## Table of formation energy, net spin moment per atom, volume per atom and band gap on the k-point mesh for crystals that contain molybdenum

With VASP 6.6.1, the formation energy, net spin moment per atom, volume per atom and band gap on the k-point mesh were computed at the PBE+U level for 12 crystals that contain molybdenum, which are collected in the following table. Zero stands for any gap under 0.1 eV.

```
crystal     structure  formation energy (eV/atom)  net moment per atom (μB)  volume per atom (Å³)  gap on the k-point mesh (eV)
EuMoBC           Pnma                        0.10                     1.738                  15.6                          0.00
Gd2V2Cr4Mo     P2_1/c                        0.42                     1.119                  17.5                          0.00
CrAgMo3O8          Cm                       -1.78                     0.692                  12.8                          0.92
Eu2Ni15Mo2       R-3m                       -0.06                     0.526                  13.4                          0.00
TlFeMo2O8       P-3m1                       -1.91                     0.417                  18.2                          2.49
NiMoO4           C2/m                       -1.82                     0.333                  12.6                          3.24
VCrMoO7           P-1                       -2.23                     0.300                  14.8                          2.53
MgCoMo2O8        C2/m                       -2.16                     0.250                  13.8                          2.90
NaNiMo2O8        P2/c                       -1.83                     0.083                  11.9                          0.00
GdMoC3           Pmmn                        0.23                     0.000                  12.6                          0.00
NaCrMo2O8        C2/c                       -2.14                     0.000                  11.7                          2.33
CsVMoO6          Imma                       -2.23                     0.000                  14.8                          1.64
```

For most crystals in the table, a larger band gap on the k-point mesh is accompanied by a lower formation energy. One deviation is found for NiMoO4 and CsVMoO6. The band gap on the k-point mesh is 3.24 eV for NiMoO4 and 1.64 eV for CsVMoO6, while the formation energy is -1.82 eV/atom and -2.23 eV/atom, so the formation energy of NiMoO4 is higher despite its larger band gap on the k-point mesh.